We calculate density and volume per atom for 12 elemental crystals with BLYP, using the unnamed plane-wave code, and list them below.

```
crystal  structure  density (g/cm³)  volume per atom (Å³)
Tl         diamond             6.69                 50.76
La             bcc             5.67                 40.70
Na        P6_3/mmc             1.02                 37.39
Tl           Pm-3n             9.49                 35.78
Se             bcc             5.78                 22.69
Ag           Pm-3n             8.99                 19.92
Nb             hcp             7.93                 19.45
W            Pm-3n            18.03                 16.93
Rh             fcc            11.54                 14.81
Be             bcc             1.91                  7.83
B              fcc             2.96                  6.07
C          diamond             3.43                  5.82
```

In this set, densities do not follow volumes per atom in any clear way. Density is mean atomic mass over volume per atom. The factor 1.6605 converts u per Å³ into g/cm³. Of all entries, Na shows the lowest density, 1.02 g/cm³, and W the highest density, 18.03 g/cm³. As a rule, BLYP gives slightly larger volumes than experiment and hence slightly lower densities.